The table below lists the elastic constant C12, mean nearest-neighbour distance and Poisson's ratio of 16 crystals of space group P-6m2, as calculated with PET-MAD-S 1.6 in UPET.

```
crystal,C12 (GPa),mean nearest-neighbour distance (Å),Poisson's ratio
Ag2SnBi,60.34,3.00,0.472
Zr2WMoN4,288.76,2.10,0.446
CuPd2Bi,107.51,2.66,0.435
Al6CuIr,148.50,2.50,0.435
LiScSe2,54.00,2.65,0.386
MgCdSe2,60.54,2.63,0.370
Ba2Na2CS,46.52,2.83,0.323
Nb2Mo3N5,160.58,2.20,0.272
KSr2AsBr2,19.60,3.21,0.268
Ba2Li2CS,28.85,2.63,0.265
Nb6AlSiC4,112.17,2.29,0.265
HfNbC2,124.28,2.27,0.264
TiAl2Cu,64.22,2.63,0.260
Ti4InSbC2,76.54,2.34,0.226
TiW2CN2,157.96,2.16,0.210
Ti4InSnC2,68.44,2.35,0.205
```

The mean nearest-neighbour distance is largest for KSr2AsBr2, at 3.21 Å, and smallest for Zr2WMoN4, at 2.10 Å. As a rule, though with some exceptions, the crystals with a larger mean nearest-neighbour distance are those with a lower elastic constant C12. Ag2SnBi departs from this trend. Its mean nearest-neighbour distance is larger than that of Ba2Li2CS (3.00 Å against 2.63 Å), yet its elastic constant C12 is higher (60.34 GPa against 28.85 GPa). Another such case is that of CuPd2Bi and MgCdSe2. The mean nearest-neighbour distance of CuPd2Bi, 2.66 Å, is larger than that of MgCdSe2, 2.63 Å, whereas the elastic constant C12 of CuPd2Bi (107.51 GPa) is higher than that of MgCdSe2 (60.54 GPa).